## Crystals of space group Pm that contain sulfur: band gap, mean nearest-neighbour distance and lattice parameter b

Below are 10 crystals of space group Pm that contain sulfur with their band gap, mean nearest-neighbour distance and lattice parameter b. The values come from rev-vdW-DF2 calculations in VASP 6.6.1.

| crystal | band gap (eV) | mean nearest-neighbour distance (Å) | b (Å) |
|---|---|---|---|
| W4Te3Se4S | 0.822 | 2.5595 | 3.371 |
| Ge4S3O | 0.919 | 2.2657 | 3.513 |
| Hf2W2Te6SeS | 0.000 | 2.6716 | 3.589 |
| ZrPtSe2S2 | 0.387 | 2.4828 | 3.681 |
| Ti4Te7S | 0.000 | 2.6865 | 3.692 |
| Ge3PbS4 | 0.928 | 2.4816 | 3.793 |
| Cd8TeSe5S2 | 0.000 | 2.7445 | 4.015 |
| Ge3PbTeSe2S | 0.147 | 2.5900 | 4.036 |
| Cd2Sn2Se3S | 0.000 | 2.8138 | 4.129 |
| Ge2Pb2Te2SeS | 0.000 | 2.7870 | 4.164 |

For the 7 crystals that contain selenium, the mean band gap is 0.194 eV. The remaining crystals give 0.616 eV. There is a general tendency for the mean nearest-neighbour distance to decrease as the band gap increases. Compare W4Te3Se4S with ZrPtSe2S2: the band gap is 0.822 eV and 0.387 eV respectively, so W4Te3Se4S has the larger band gap, yet its mean nearest-neighbour distance is larger (2.5595 Å against 2.4828 Å).